What follows is a table of 8 bromine-doped crystals that contain selenium. For each, the maximum gap near the Fermi level and substitution energy come from calculations with PBE, carried out in GPAW.

```
crystal,crystal structure,defect,max. gap near the Fermi level (eV),substitution energy (eV)
Mg2SeS,P3m1,"Br-doped, cell of 32 atoms",2.51,1.6
MgZnSeS,Pmm2,"Br-doped, cell of 32 atoms",1.87,1.2
Al2SeS,–,"Br-doped, sheet, cell of 36 atoms",1.85,1.1
GaSe,–,"Br-doped, sheet, cell of 36 atoms",1.57,1.1
Ge2Se3S,C2,"Br-doped, +2% biaxial strain in the (100) plane, cell of 36 atoms",0.94,0.5
ZnCdSeS,I2_12_12_1,"Br-doped, cell of 32 atoms",0.92,1.0
BaCu2Se2,I4/mmm,"Br-doped, cell of 25 atoms",0.75,0.6
Cd6Se5S,Cm,"Br-doped, cell of 36 atoms",0.55,0.5
```

As a rule of thumb, the maximum gap near the Fermi level follows the substitution energy here. A crystal whose substitution energy is higher mostly has a maximum gap near the Fermi level that is larger. Compare Br-doped BaCu2Se2 and Br-doped Ge2Se3S: the substitution energy is higher for Br-doped BaCu2Se2 (0.6 eV, against 0.5 eV), while the maximum gap near the Fermi level is smaller (0.75 eV, against 0.94 eV). Each defect here is neutral, and its energy is defined with respect to the pure elements, with which atoms are exchanged.